The table lists the minimum direct gap, effective hole mass and effective electron mass of 13 crystals of four elements, all calculated with PBEsol+D3 in SIESTA 5.4.2. Relaxation of the crystal structures had been done beforehand with PBE.

| crystal | structure | minimum direct gap (eV) | hole mass (mₑ) | electron mass (mₑ) |
|---|---|---|---|---|
| AlIn2As2P | P3m1 | 0.394 | 0.087 | 0.04 |
| MgZn3Cd2O6 | C222 | 0.568 | 0.361 | 0.12 |
| ZnCdTeSe | Pm | 0.602 | 0.187 | 0.07 |
| Mg2ZnCdO4 | P3m1 | 0.721 | 0.925 | 0.23 |
| Be3Cd3Se5S | P3m1 | 1.021 | 0.399 | 0.15 |
| AlGa2AsP2 | P3m1 | 1.138 | 0.179 | 0.10 |
| Al3Ga2As2P3 | R3m | 1.263 | 0.232 | 0.35 |
| Na2Bi2TeS3 | Cm | 1.271 | 0.714 | 0.21 |
| Lu3CuTe2S3 | P-62m | 1.429 | 0.650 | 0.60 |
| Au2BiSbS4 | Cc | 1.600 | 0.651 | 0.58 |
| Mg2GeSnN4 | Pc | 1.714 | 0.497 | 0.19 |
| MgZn4SeS4 | R3m | 1.783 | 0.574 | 0.17 |
| Zn4SiGeO8 | I-4 | 2.306 | 3.266 | 0.28 |

Where the effective electron mass is larger, the effective hole mass is usually larger too. With an effective electron mass of 0.35 mₑ, Al3Ga2As2P3 exceeds MgZn4SeS4 (0.17 mₑ) in this respect, yet the effective hole mass of Al3Ga2As2P3, 0.232 mₑ, is smaller than that of MgZn4SeS4, 0.574 mₑ. Of all entries, Lu3CuTe2S3 shows the largest effective electron mass and AlIn2As2P the smallest, with 0.60 mₑ and 0.04 mₑ respectively.